Results for crystals of the Cu3Au type: minimum optical phonon frequency and lattice parameter a

We calculate the minimum optical phonon frequency and lattice parameter a of 13 crystals of the Cu3Au type with MACE-MPA-0, using MACE 0.3.16, and collect the values in the table below. The formula alone fixes the mean atomic mass, so this column is not a calculated result.

| crystal | min. optical phonon at Γ (cm⁻¹) | a (Å) | mean atomic mass (u) |
|---|---|---|---|
| Li3Pd | 183.2 | 3.9172 | 32 |
| Ti3Al | 203.3 | 4.0514 | 43 |
| FeNi3 | 194.8 | 3.5474 | 58 |
| Ni3Cu | 176.4 | 3.5504 | 60 |
| Ti3Sn | 128.2 | 4.1602 | 66 |
| MgPd3 | 113.8 | 3.9896 | 86 |
| FePd3 | 130.5 | 3.8978 | 94 |
| AuSn3 | −25.8 | 4.6425 | 138 |
| AlIr3 | 65.1 | 3.8660 | 151 |
| FePt3 | 116.1 | 3.9110 | 160 |
| GaIr3 | 55.8 | 3.8817 | 162 |
| ZrIr3 | 99.8 | 3.9900 | 167 |
| TaW3 | 35.1 | 4.1036 | 183 |

Ti3Al has the highest minimum optical phonon frequency in the table, at 203.3 cm⁻¹, and AuSn3 the lowest, at −25.8 cm⁻¹. Where the minimum optical phonon frequency is higher, the mean atomic mass is mostly lower. The tendency does not hold between ZrIr3 and AuSn3: the minimum optical phonon frequency is 99.8 cm⁻¹ for ZrIr3 and −25.8 cm⁻¹ for AuSn3, but the mean atomic mass is 167 u for ZrIr3 and 138 u for AuSn3, so ZrIr3 has the higher mean atomic mass. Replacing one element by the next heavier one in its group lowers the minimum optical phonon frequency at each step: FeNi3 194.8 cm⁻¹, FePd3 130.5 cm⁻¹, FePt3 116.1 cm⁻¹. The table lists negative phonon frequencies where they occur. A negative value stands for an imaginary frequency, and an imaginary frequency means the structure is not stable in this form.